### Calculated lattice parameter b, formation energy and volume per atom, crystals of space group Cmc2_1 that contain tellurium

The following table holds lattice parameter b, formation energy and volume per atom of 6 crystals of space group Cmc2_1 that contain tellurium, as computed with PBE+D3(BJ) in VASP 6.6.1. The mean atomic mass is not a calculated result. It follows directly from the formula.

```
crystal  mean atomic mass (u)  b (Å)  formation energy (eV/atom)  volume per atom (Å³)
In2Te5                    124  16.29                      -0.184                33.480
ZrPbTe4                   135  15.97                      -0.482                31.217
ZrGeTe4                   112  15.68                      -0.518                28.308
HfGeTe4                   127  15.61                      -0.462                28.146
HfSiTe4                   119  15.51                      -0.432                27.414
ZrTiTe4                   108  14.77                      -0.623                26.462
```

The volume per atom spans from 26.462 Å³ for ZrTiTe4 to 33.480 Å³ for In2Te5. Ordering by volume per atom reproduces the order by lattice parameter b exactly, entry for entry.